## Calculated elastic constant C33 and mean nearest-neighbour distance for crystals of space group P6_3/mmc

I used UPET with PET-OMat-S to calculate the elastic constant C33 and mean nearest-neighbour distance of the 8 crystals of space group P6_3/mmc in this table.

| crystal | C33 (GPa) | mean nearest-neighbour distance (Å) |
|---|---|---|
| TaW2C2 | 492.4 | 2.1454 |
| WN | 693.0 | 2.1847 |
| TaN | 677.1 | 2.2251 |
| AlW3C2 | 325.6 | 2.2456 |
| RbNiCl3 | 48.5 | 2.6335 |
| MnCoPb | 147.5 | 2.6438 |
| MnInPt | 170.5 | 2.7275 |
| Ti3Ga | 192.1 | 2.7955 |

I get the highest elastic constant C33 for WN, at 693.0 GPa, and the lowest elastic constant C33 for RbNiCl3, at 48.5 GPa. On the whole, the mean nearest-neighbour distance is smaller where the elastic constant C33 is higher. I note Ti3Ga against RbNiCl3 as an exception: the elastic constant C33 is 192.1 GPa vs. 48.5 GPa, so the elastic constant C33 of Ti3Ga is higher, while its mean nearest-neighbour distance, 2.7955 Å, is larger than the 2.6335 Å I get for RbNiCl3. The 3 crystals that contain tungsten have a mean elastic constant C33 of 503.7 GPa, the others one of 247.1 GPa.